# Crystals that contain palladium: calculated volume per atom and density of states near the Fermi level

Calculated values only: volume per atom and density of states near the Fermi level of 8 crystals that contain palladium, obtained with VASP at the rVV10 level.

| crystal | structure | volume per atom (Å³) | DOS within 0.2 eV of the Fermi level (states/eV per atom) |
|---|---|---|---|
| Pd2GeSn | Pmn2_1 | 18.883 | 0.3 |
| Al4Ni3Pd | P4/mmm | 12.867 | 0.4 |
| Ti2PdPtSi4 | Pm | 16.045 | 0.4 |
| MgPd | CsCl type | 16.368 | 0.4 |
| PdTe2 | CdI2 type | 26.303 | 0.5 |
| PdSn | NiAs type | 21.304 | 0.5 |
| FePd2 | P-3m1 | 14.778 | 0.8 |
| FePd | WC type | 14.191 | 1.0 |

The volume per atom ranges from 12.867 Å³ for Al4Ni3Pd to 26.303 Å³ for PdTe2. Within this set, the volume per atom cannot be read off from the density of states near the Fermi level.